## Films with (100) faces and their computed ionisation energy, electron affinity and minimum direct gap

For 21 films with (100) faces I ran LDA calculations in CP2K 2026.2. The table shows the resulting ionisation energy, electron affinity and minimum direct gap. All geometries had been relaxed with PBE before I ran these calculations.

```
crystal          crystal structure    film  ionisation energy (eV)  electron affinity (eV)  minimum direct gap (eV)
YZnAsO(100)                 P4/nmm   5.9 Å                     3.7                     3.4                     0.27
Na4ZrCO6(100)                   C2  14.0 Å                     4.6                     1.8                     3.04
GaInSbAs(100)                 Pmm2  10.9 Å                     4.7                     4.3                     0.34
Mg2SiSnN4(100)                 I-4   4.7 Å                     4.8                     4.1                     0.77
Ga2In3As4P(100)               Imm2   6.3 Å                     5.0                     4.7                     0.68
Sc2GeTe3Se(100)               Imm2  11.6 Å                     5.1                     4.5                     0.88
ZnHg4Te5(100)                I-4m2   7.0 Å                     5.2                     4.3                     0.89
GaAlAs2(100)                    C2  20.3 Å                     5.2                     4.2                     0.96
GaInTeSe(100)                   C2  12.7 Å                     5.2                     4.5                     0.89
In5AsP4(100)                 I-4m2   6.4 Å                     5.3                     4.7                     0.95
Na3AsSe4(100)              P-42_1c  18.6 Å                     5.6                     5.0                     0.54
MgHg2Te2Se(100)              I-4m2   4.6 Å                     5.6                     4.4                     1.28
Al2GaAs2N(100)                Imm2   3.8 Å                     5.7                     3.6                     2.39
Ga2SeS2(100)                  Imm2   7.5 Å                     6.1                     4.1                     2.12
KLaTi2O6(100)                I-42m   8.3 Å                     6.3                     4.1                     2.16
ZrSO(100)                   P4/nmm   9.0 Å                     6.3                     4.7                     1.56
Al2O3(100)                    Pbcn   7.1 Å                     6.4                     2.4                     4.02
ScInO3(100)                   C2/m  11.5 Å                     7.0                     4.8                     2.42
TiO2(100)                 P4_2/mnm   4.6 Å                     8.3                     5.2                     3.07
MgZnF4(100)                P-42_1m   7.1 Å                     9.3                     4.9                     4.35
CO2(100)                  P4_12_12   8.2 Å                     9.6                     4.7                     5.06
```

The ionisation energy and the minimum direct gap follow each other fairly well: a higher ionisation energy mostly means a larger minimum direct gap, with some exceptions. It doesn't hold for every pair. For Na3AsSe4(100) I get an ionisation energy of 5.6 eV and a minimum direct gap of 0.54 eV, for Na4ZrCO6(100) an ionisation energy of 4.6 eV and a minimum direct gap of 3.04 eV, so Na3AsSe4(100) has the higher ionisation energy but its minimum direct gap is smaller. Of all the entries, CO2(100) comes out with the largest minimum direct gap (5.06 eV), while the smallest minimum direct gap belongs to YZnAsO(100) (0.27 eV). I get a mean minimum direct gap of 0.88 eV for the 7 crystals that contain arsenic and 2.32 eV for all others. ZrSO(100) and Al2O3(100) are a good example that a similar ionisation energy doesn't mean a similar minimum direct gap. The ionisation energy values are 6.3 eV and 6.4 eV, the minimum direct gap values 1.56 eV and 4.02 eV.